Calculated values of mean nearest-neighbour distance and band gap across crystals of two elements

Using HSE06 as implemented in the unnamed code, we computed the mean nearest-neighbour distance and band gap of 7 crystals of two elements. The table below summarizes these values. The mean atomic mass listed here is fixed by the formula and is therefore not an outcome of the calculations.

```
crystal  structure  mean atomic mass (u)  mean nearest-neighbour distance (Å)  band gap (eV)
IrMo3        Pm-3n                 120.0                                 2.54            0.0
Nb3B2       P4/mbm                  60.1                                 2.22            0.0
Hf2N     CdI2 type                 123.7                                 2.26            0.0
CdTe      wurtzite                 120.0                                 2.84            1.5
SnO2          C2/m                  50.2                                 1.98            3.0
SiC       wurtzite                  20.0                                 1.88            3.2
CaO      rock salt                  28.0                                 2.40            5.3
```

In general, the band gap is smaller where the mean atomic mass is higher, although the trend is not strict. An exception is CdTe: its mean atomic mass is higher than that of Nb3B2 (120.0 u against 60.1 u), yet its band gap is larger (1.5 eV against 0.0 eV).